## Formation energy and band gap across crystals of space group P2_1/c

What follows is a table of 9 crystals of space group P2_1/c. The formation energy and band gap in it were calculated at the PBE level with GPAW 26.7.0. The mean atomic mass is listed for reference. It is fixed by the composition, not computed.

<table>
<tr><th>crystal</th><th>formation energy (eV/atom)</th><th>mean atomic mass (u)</th><th>band gap (eV)</th></tr>
<tr><td>ScTaO4</td><td>−3.165</td><td>48</td><td>3.71</td></tr>
<tr><td>BaGa2As2</td><td>−0.659</td><td>85</td><td>1.10</td></tr>
<tr><td>TaIrO4</td><td>−1.684</td><td>73</td><td>0.30</td></tr>
<tr><td>CoAgP4</td><td>−0.122</td><td>48</td><td>0.00</td></tr>
<tr><td>Ca2VInO6</td><td>−2.339</td><td>34</td><td>0.00</td></tr>
<tr><td>WO2</td><td>−1.596</td><td>72</td><td>0.00</td></tr>
<tr><td>CoAgAs4</td><td>−0.022</td><td>78</td><td>0.00</td></tr>
<tr><td>CoAgSb4</td><td>0.000</td><td>109</td><td>0.00</td></tr>
<tr><td>CoAgBi4</td><td>0.138</td><td>167</td><td>0.00</td></tr>
</table>

- If you sort by formation energy, CoAgBi4 comes out on top with 0.138 eV/atom and ScTaO4 at the bottom with −3.165 eV/atom.
- There is a general tendency for the mean atomic mass to be higher when the formation energy is higher, but it is a tendency, not a strict rule.
- CoAgP4 and TaIrO4 go against the trend. The formation energy is higher for CoAgP4 (−0.122 eV/atom versus −1.684 eV/atom), but the mean atomic mass of CoAgP4 (48 u) is lower than that of TaIrO4 (73 u).

Expect the PBE band gaps to be somewhat smaller than measured ones.